Each row gives one of 8 point defects in crystals that contain arsenic. The columns hold the maximum atomic spin moment and maximum gap near the Fermi level, as calculated with r2SCAN in VASP. All calculations start from structures that had been relaxed with PBEsol.

| crystal | crystal structure | defect | max. spin moment of an atom (μB) | max. gap near the Fermi level (eV) |
|---|---|---|---|---|
| Cs4CdAsP | R3m | Bi-doped, cell of 28 atoms | 0.239 | 0.6 |
| GeAsSe | – | 25% Ga, sheet | 0.109 | 2.0 |
| RbMg2AsSe | I-4m2 | As vacancy, −1% biaxial strain in the (001) plane, cell of 24 atoms | 0.048 | 0.3 |
| OsAs2 | Pnnm | Co-doped, +0.5% biaxial strain in the (010) plane, cell of 24 atoms | 0.922 | 0.5 |
| MgSiAs2 | I-42d | Si-on-As antisite, cell of 32 atoms | 0.202 | 0.8 |
| Mg3AsP | Pmm2 | Mg vacancy (site 1 of 3), cell of 29 atoms | 0.213 | 1.4 |
| Ga3Sb2As | Pm | Ti-doped, cell of 24 atoms | 0.735 | 0.3 |
| AsI3 | – | Zr-doped, sheet, cell of 32 atoms | 0.556 | 2.0 |

These data show no clear trend of maximum gap near the Fermi level with maximum atomic spin moment.